**Crystals that contain oxygen: density, volume per atom and band gap**

The values below are calculated, not measured. They give the density, volume per atom and band gap of 13 crystals that contain oxygen, from r2SCAN+rVV10 runs in VASP. Note one point about the mean atomic mass. It is taken from the formula, not calculated.

\begin{tabular}{lrrrrr}
\hline
crystal & structure & density (g/cm³) & volume per atom (Å³) & band gap (eV) & mean atomic mass (u) \\
\hline
Na3SbO4 & P-43n & 3.6 & 14.6 & 2.9 & 31.8 \\
BAsO4 & I-4 & 3.7 & 11.2 & 5.3 & 25.0 \\
Al2PbB2O7 & R32 & 3.9 & 14.0 & 5.0 & 32.9 \\
Sc2O3 & R-3c & 3.9 & 11.7 & 4.7 & 27.6 \\
GeSnCl2O2 & P4mm & 5.0 & 16.3 & 0.0 & 49.0 \\
CrReO6 & P4mm & 5.3 & 13.0 & 0.0 & 41.8 \\
GeSnI2O2 & P4mm & 6.0 & 22.1 & 0.0 & 79.5 \\
ZrO2 & Pca2\_1 & 6.0 & 11.3 & 4.4 & 41.1 \\
RuO2 & I4\_1/amd & 6.2 & 11.9 & 0.0 & 44.4 \\
Cd2SO & P4/mmm & 6.8 & 16.7 & 0.6 & 68.2 \\
BaSrIrO4 & I4mm & 7.8 & 14.5 & 0.0 & 68.7 \\
SnPbO3 & cubic perovskite & 9.2 & 13.5 & 2.3 & 74.8 \\
AuO2 & R-3m & 10.3 & 12.3 & 0.0 & 76.3 \\
\hline
\end{tabular}

CrReO6 and ZrO2 have nearly the same mean atomic mass: 41.8 u and 41.1 u. Their band gap differs clearly, 0.0 eV against 4.4 eV. The table shows a trend. When the mean atomic mass is higher, the band gap is mostly smaller. Among the departures from this tendency is SnPbO3. Its mean atomic mass of 74.8 u exceeds the 41.8 u of CrReO6, whereas its band gap (2.3 eV) is larger than the 0.0 eV found for CrReO6.